Computed transverse speed of sound, lattice parameter c and Young's modulus for a set of crystals of the NiAs type

For 7 crystals of the NiAs type, the transverse speed of sound, lattice parameter c and Young's modulus were calculated with HSE06 using the unnamed code, and the results are collected in the following table.

| crystal | transverse speed of sound (km/s) | c (Å) | Young's modulus (GPa) |
|---|---|---|---|
| PdPb | 1.36 | 5.563 | 60.9 |
| AuSi | 1.37 | 5.474 | 55.5 |
| AuSn | 1.39 | 5.582 | 60.8 |
| BaO | 2.17 | 6.595 | 78.1 |
| MoAs | 3.90 | 6.689 | 337.2 |
| MoP | 4.75 | 6.399 | 411.9 |
| MoC | 5.07 | 5.670 | 565.1 |

Among all entries, the highest Young's modulus is found for MoC and the lowest Young's modulus for AuSi, with values of 565.1 GPa and 55.5 GPa respectively. In these crystals, a higher transverse speed of sound generally goes along with a higher Young's modulus. Comparing AuSi with PdPb shows a departure from the tendency: AuSi has the higher transverse speed of sound (1.37 km/s versus 1.36 km/s) but the lower Young's modulus (55.5 GPa versus 60.9 GPa). The 3 crystals that contain molybdenum have a mean Young's modulus of 438.1 GPa, while the mean for the remaining crystals is 63.8 GPa.